The maximum atomic spin moment, gap between filled and empty levels and defect formation energy of 10 aluminium vacancies in crystals that contain nitrogen were calculated with PBE in Quantum ESPRESSO, and the results are collected in the following table.

| crystal | crystal structure | defect | max. spin moment of an atom (μB) | gap between filled and empty levels (eV) | defect formation energy (eV) |
|---|---|---|---|---|---|
| Al5GaN6 | R3 | Al vacancy (site 3 of 3), cell of 47 atoms | 0.5 | 0.7 | 9.048 |
| YAl3Ga2N6 | Cm | Al vacancy (site 3 of 3), cell of 35 atoms | 0.5 | 0.1 | 8.353 |
| Al4PN3 | Pm | Al vacancy (site 4 of 4), +1.5% biaxial strain in the (001) plane, cell of 31 atoms | 0.3 | 0.0 | 6.175 |
| AlGaIn2N4 | Cm | Al vacancy, cell of 31 atoms | 0.5 | 0.0 | 8.306 |
| Al2Ga3InN6 | Cm | Al vacancy (site 1 of 2), cell of 35 atoms | 0.5 | 0.1 | 8.886 |
| InAlN2 | Pmc2_1 | Al vacancy, cell of 31 atoms | 0.5 | 0.3 | 8.879 |
| Ga3AlN4 | P-43m | Al vacancy, cell of 31 atoms | 0.5 | 0.4 | 8.770 |
| ScAl5N6 | R3 | Al vacancy (site 2 of 3), cell of 23 atoms | 0.5 | 0.0 | 8.695 |
| GaAlN2 | Cm | Al vacancy (site 1 of 3), cell of 35 atoms | 0.5 | 0.2 | 8.838 |
| Al2InN3 | Cm | Al vacancy (site 2 of 4), cell of 35 atoms | 0.5 | 0.2 | 8.767 |

If we order the crystals by gap between filled and empty levels, the defect formation energy mostly increases along the list, so a larger gap between filled and empty levels tends to come with a higher defect formation energy. One exception is the Al vacancy in Ga3AlN4 compared with the Al vacancy in Al2Ga3InN6. Its gap between filled and empty levels of 0.4 eV exceeds the 0.1 eV of the Al vacancy in Al2Ga3InN6, while its defect formation energy of 8.770 eV is lower than the 8.886 eV of the Al vacancy in Al2Ga3InN6. Each defect is neutral, and its energy is calculated for atoms exchanged with the pure elements.